Table entries give the densities of states near the Fermi level for 17 crystals that contain oxygen. These values come from LDA calculations carried out in FLEUR MaX-R8.1. The geometries used here come from an earlier relaxation with r2SCAN. Mean atomic masses are taken from the formula of each crystal.

| crystal | structure | mean atomic mass (u) | DOS within 0.2 eV of the Fermi level (states/eV per atom) |
|---|---|---|---|
| TaWO4 | I-4m2 | 71 | 0.229 |
| BiO2 | P4_2/mnm | 80 | 0.384 |
| SrCu2O3 | Cmmm | 44 | 0.310 |
| Ba2TiTaO6 | Fm-3m | 60 | 0.223 |
| VWO4 | I-4m2 | 50 | 0.355 |
| Sr2CuO3 | Immm | 48 | 0.120 |
| BaTaPO2 | P4/mmm | 76 | 0.212 |
| KLaTa2O6 | Fm-3m | 64 | 0.293 |
| VWCO | R3m | 66 | 0.536 |
| LuWO4 | Cmmm | 70 | 0.468 |
| BaSbPO2 | P4/mmm | 64 | 0.485 |
| CsLaTa2O6 | Fm-3m | 73 | 0.303 |
| NbWO4 | I-4m2 | 57 | 0.239 |
| Co2NiCuO4 | P2/m | 38 | 0.517 |
| InP2BrO4 | P4/mmm | 40 | 0.107 |
| TiFeBi2O6 | R-3 | 62 | 0.520 |
| La2TiFeO6 | Fm-3m | 48 | 0.355 |

The mean atomic mass and the density of states near the Fermi level appear to vary independently of each other within this set. With mean atomic masses of 71 u and 70 u, TaWO4 and LuWO4 are close in mean atomic mass. In density of states near the Fermi level they are far apart, at 0.229 states/eV per atom and 0.468 states/eV per atom. Down the group, the density of states near the Fermi level falls at each step: VWO4 0.355 states/eV per atom, NbWO4 0.239 states/eV per atom, TaWO4 0.229 states/eV per atom.